The table lists the effective hole mass and elastic constant C44 of 6 crystals that contain barium, calculated with LDA in SIESTA 5.4.2. The mean atomic mass listed in the table follows from the formula of each crystal rather than from the computed results.

| crystal | structure | hole mass (mₑ) | C44 (GPa) | mean atomic mass (u) |
|---|---|---|---|---|
| BaTiO3 | cubic perovskite | 1.08 | 136.9 | 46.64 |
| Ba2ZrSnO6 | P4/mmm | 1.33 | 94.0 | 58.06 |
| Ba2TiPbO6 | Fm-3m | 1.15 | 89.9 | 62.57 |
| BaO | rock salt | 0.93 | 36.1 | 76.66 |
| BaMg2Bi2 | P-3m1 | 0.13 | 28.8 | 120.78 |
| BaNa2S2 | P-3m1 | 0.89 | 27.3 | 49.49 |

The elastic constant C44 ranges from 27.3 GPa for BaNa2S2 to 136.9 GPa for BaTiO3. For most crystals in the table, a higher elastic constant C44 is accompanied by a larger effective hole mass. One deviation is found for BaTiO3 and Ba2ZrSnO6. The elastic constant C44 is 136.9 GPa for BaTiO3 and 94.0 GPa for Ba2ZrSnO6, while the effective hole mass is 1.08 mₑ and 1.33 mₑ, so the effective hole mass of BaTiO3 is smaller despite its higher elastic constant C44.